### Crystals that contain magnesium with their calculated formation energy and longitudinal speed of sound

The formation energy and longitudinal speed of sound of 6 crystals that contain magnesium are collected here. Each value is the result of a calculation with SOGGA in VASP 6.6.1.

| crystal | structure | formation energy (eV/atom) | longitudinal speed of sound (km/s) |
|---|---|---|---|
| MgBe3Se4 | P-43m | −0.77 | 5.351 |
| MgZn2SeS2 | I-4m2 | −0.90 | 5.117 |
| Mg3BeSe4 | P-43m | −0.99 | 4.788 |
| Mg2AlCuSe4 | I-42m | −0.82 | 4.581 |
| Mg2GaAgSe4 | I-42m | −0.75 | 4.080 |
| CaMgGaAgSe4 | I-4 | −0.86 | 3.720 |

The longitudinal speed of sound ranges from 3.720 km/s for CaMgGaAgSe4 to 5.351 km/s for MgBe3Se4. The formation energy and the longitudinal speed of sound show no clear relation in this table.